Tellurium-doped crystals: maximum gap near the Fermi level and change in volume per atom

The table lists 17 tellurium-doped crystals together with their maximum gap near the Fermi level and change in volume per atom, as calculated with PBEsol in GPAW.

```
crystal,crystal structure,defect,max. gap near the Fermi level (eV),change in volume (%)
AlBAs2,I2_12_12_1,"Te-doped, cell of 32 atoms",0.6,1.2
Cs2BrCl,P4/mmm,"Te-doped, +1.2% biaxial strain in the (001) plane, cell of 32 atoms",3.3,1.2
Rb2ICl,P4/mmm,"Te-doped, cell of 32 atoms",2.5,2.6
CsCl,rock salt,"Te-doped, cell of 32 atoms",3.3,2.3
K3Li3AsP,R3m,"Te-doped, cell of 32 atoms",0.9,2.4
In4AsP3,I-42m,"Te-doped, cell of 32 atoms",0.2,3.0
Na4BrCl3,Pm-3m,"Te-doped, cell of 32 atoms",3.1,3.4
NaSrAs,P-62m,"Te-doped, cell of 27 atoms",0.7,2.6
Al3In2As3P2,R3m,"Te-doped, cell of 30 atoms",0.6,2.6
NaI,rock salt,"Te-doped, cell of 32 atoms",2.9,0.0
Al2BAs3,P3m1,"Te-doped, cell of 24 atoms",0.4,2.1
Na3P,P6_3/mmc,"Te-doped, cell of 24 atoms",0.2,5.9
Al3SbAsP,P3m1,"Te-doped, +2.4% biaxial strain in the (0001) plane, cell of 24 atoms",0.8,-0.7
Al3As2P,P3m1,"Te-doped, +1.2% biaxial strain in the (0001) plane, cell of 24 atoms",0.8,1.0
TaCu3Se4,P-43m,"Te-doped, cell of 32 atoms",1.5,0.9
Al2AsP,P-4m2,"Te-doped, cell of 32 atoms",0.9,1.1
KCl,rock salt,"Te-doped, cell of 32 atoms",3.5,3.1
```

Across these crystals, the maximum gap near the Fermi level does not follow the change in volume per atom in any obvious direction. The mean maximum gap near the Fermi level is 3.1 eV among the 5 crystals that contain chlorine and 0.9 eV among those that don't.